Using VASP 6.6.1 and MS2, we obtained the band gap and mean nearest-neighbour distance of 11 crystals that contain gallium, listed in the table that follows. The mean atomic mass needs no calculation beyond the formula of each crystal. Whether all of these crystals can actually be made is not something these calculations can answer, and some of them are purely hypothetical.

```
crystal             band gap (eV)  mean atomic mass (u)  mean nearest-neighbour distance (Å)
Sc2AlGaO6 (R3)              4.762                 28.26                                 1.94
Y2GaInO6 (P-6m2)            2.590                 45.83                                 2.06
MgGaInO4 (R3m)              2.390                 38.98                                 1.98
ScGaN2 (Pmmn)               1.835                 35.67                                 2.13
GaN (NiAs type)             1.614                 41.87                                 2.12
GaInP2 (P-4m2)              1.462                 61.62                                 2.44
AlGa2As3 (I-4m2)            1.374                 65.20                                 2.45
GaAs (zinc blende)          0.966                 72.32                                 2.44
Ta3Ga (Pm-3n)               0.000                153.14                                 2.64
GaIn7As8 (Pmm2)             0.000                 92.05                                 2.59
GaAlSb2 (C222)              0.000                 85.06                                 2.78
```

As a rule, though not a strict one, the mean nearest-neighbour distance decreases as the band gap increases. Compare Y2GaInO6 and MgGaInO4. Y2GaInO6 has the larger band gap, 2.590 eV against 2.390 eV, yet the mean nearest-neighbour distance of Y2GaInO6, at 2.06 Å, is larger than the 1.98 Å of MgGaInO4. GaAlSb2 has the largest mean nearest-neighbour distance in the table, at 2.78 Å, and Sc2AlGaO6 has the smallest mean nearest-neighbour distance, at 1.94 Å.